## Calculated defect formation energy and maximum shift of a host atom of point defects in crystals that contain yttrium

Calculations with SevenNet-0+D3(BJ) in SevenNet were carried out for 13 point defects in crystals that contain yttrium. The table gives the resulting defect formation energy and maximum shift of a host atom.

\begin{tabular}{lrrrr}
\hline
crystal & crystal structure & defect & defect formation energy (eV) & max. shift of a host atom (Å) \\
\hline
YSc2In3N6 & P3m1 & N interstitial, cell of 37 atoms & 1.792 & 0.570 \\
Y3TlC & Pm-3m & Y-on-Tl antisite, cell of 40 atoms & 1.835 & 0.089 \\
YSc2InO6 & R3 & Sc interstitial, cell of 41 atoms & -0.033 & 1.766 \\
YAlO3 & Imma & O vacancy (5-fold site), cell of 39 atoms & 8.371 & 0.132 \\
YNbO4 & P2\_1 & Nb-on-Y antisite, cell of 24 atoms & 3.590 & 0.303 \\
YSiTe3 & – & Y vacancy, sheet, cell of 39 atoms & 4.714 & 0.205 \\
YScAl2In2N6 & P3m1 & Al vacancy (site 2 of 2), cell of 35 atoms & 5.810 & 0.178 \\
La5YO9 & P3m1 & La vacancy (site 2 of 5), cell of 44 atoms & 11.578 & 1.015 \\
YSc3AlN5 & R3m & N vacancy (site 3 of 5), cell of 29 atoms & 3.041 & 0.258 \\
La4Y2O9 & C2/m & Y vacancy, cell of 29 atoms & 12.089 & 0.821 \\
YAuO2 & P6\_3/mmc & O interstitial, cell of 33 atoms & -0.128 & 0.468 \\
YSc2AlN4 & R3m & Sc vacancy (site 2 of 2), cell of 31 atoms & 8.756 & 0.153 \\
Y3Sc4N7 & C2/m & Y vacancy (site 2 of 2), cell of 41 atoms & 6.832 & 0.174 \\
\hline
\end{tabular}

The maximum shift of a host atom and the defect formation energy do not appear to be related in any clear way here. Taking the 3 crystals that contain indium as a group gives a mean defect formation energy of 2.523 eV, compared with 6.068 eV for the rest of the table. All defects are taken as neutral. Their energies are given for exchange of atoms with the pure elements.